Crystals that contain zirconium, effective electron mass and minimum direct gap

For 7 crystals that contain zirconium I ran PBEsol+U calculations in Quantum ESPRESSO 7.5 to get the effective electron mass and minimum direct gap. The values are in the table. The crystal structures had been relaxed with PBE before these calculations. The mean atomic mass is fixed by the formula, so it is not part of the calculated results.

```
crystal     structure  electron mass (mₑ)  mean atomic mass (u)  minimum direct gap (eV)
ZrTiPb2O6        P4mm               1.045                 64.95                     2.80
ZrHf3O8         P-43m               1.030                 62.89                     4.37
BaSrZr2O6        Amm2               0.526                 50.34                     3.47
Ba2SrZr3O9     P4/mmm               0.502                 52.00                     3.40
ZrTiPb2O6        Imm2               0.342                 64.95                     2.86
ZrTiPb2O6        Pmm2               0.330                 64.95                     2.72
ZrHfPb2O6        P4mm               0.328                 78.01                     2.60
```

On the whole the minimum direct gap falls as the mean atomic mass rises, with some exceptions. I note ZrHf3O8 as an exception. Against BaSrZr2O6, it has the higher mean atomic mass (62.89 u against 50.34 u), while its minimum direct gap is larger (4.37 eV against 3.47 eV). The 4 crystals that contain lead have a mean minimum direct gap of 2.75 eV, the others one of 3.75 eV. ZrHf3O8 has the largest minimum direct gap in the table (4.37 eV), and ZrHfPb2O6 has the smallest minimum direct gap (2.60 eV).